# Calculated distance to the site's neighbours and change in volume per atom of point defects in crystals that contain tellurium

This table contains calculated values of distance to the site's neighbours and change in volume per atom for 20 point defects in crystals that contain tellurium. All calculations were done in UPET 0.3.1 using PET-MAD-S 1.6+D3(BJ).

| crystal | crystal structure | defect | mean distance to neighbours (Å) | change in volume (%) |
|---|---|---|---|---|
| WTeSe | P6_3mc | P-doped, cell of 24 atoms | 2.418 | −0.7 |
| Mo2TeSe2S | P3m1 | Cl-doped, +1.6% biaxial strain in the (0001) plane, cell of 24 atoms | 2.468 | −0.9 |
| VAg3Te4 | P-43m | Se-doped, cell of 32 atoms | 2.534 | −0.8 |
| InTe | R3m | As-doped, cell of 28 atoms | 2.619 | −1.6 |
| ZnCd3Te2Se2 | P3m1 | Al-doped, cell of 32 atoms | 2.624 | −1.1 |
| CdHg2Te3 | Imm2 | Zn-doped, cell of 30 atoms | 2.645 | −1.4 |
| In3CuP2Te2 | P-4m2 | S-doped, cell of 32 atoms | 2.650 | 0.4 |
| CdHg3Te4 | Pmm2 | Li-doped, cell of 32 atoms | 2.694 | −1.4 |
| HgTe | zinc blende | Au-doped, cell of 32 atoms | 2.703 | −1.2 |
| In4TeSe2S | P3m1 | Sn-doped, cell of 32 atoms | 2.705 | 0.2 |
| Hg4Te3Se | P-43m | 16.7% Sb | 2.715 | −0.4 |
| W4Te3Se5 | P3m1 | 16.7% I | 2.785 | −0.1 |
| Sb2TeSe2 | R-3m | 7.14% Mg | 2.900 | −1.3 |
| Te | P3_221 | 5.56% Sb | 2.901 | −3.0 |
| BiSbTe2S | R3m | 14.3% Pb | 2.901 | 0.0 |
| ZnTe | wurtzite | Sn-doped, cell of 36 atoms | 2.924 | 2.5 |
| Sb2Te2Se | P-1 | As-doped, cell of 30 atoms | 2.933 | −1.3 |
| Sb2Te3 | R-3m | 4.76% As | 2.970 | −1.7 |
| SbTe | P-3m1 | 4.17% Bi | 2.987 | 0.4 |
| Cs2Te5 | Cmcm | 25% Ba | 3.743 | −5.1 |

The values show no clear connection between distance to the site's neighbours and change in volume per atom. The distance to the site's neighbours of Sb2TeSe2 with 7.14% Mg is 2.900 Å and that of Sn-doped ZnTe is 2.924 Å, almost equal. Their changes in volume per atom differ clearly, −1.3 % against 2.5 %.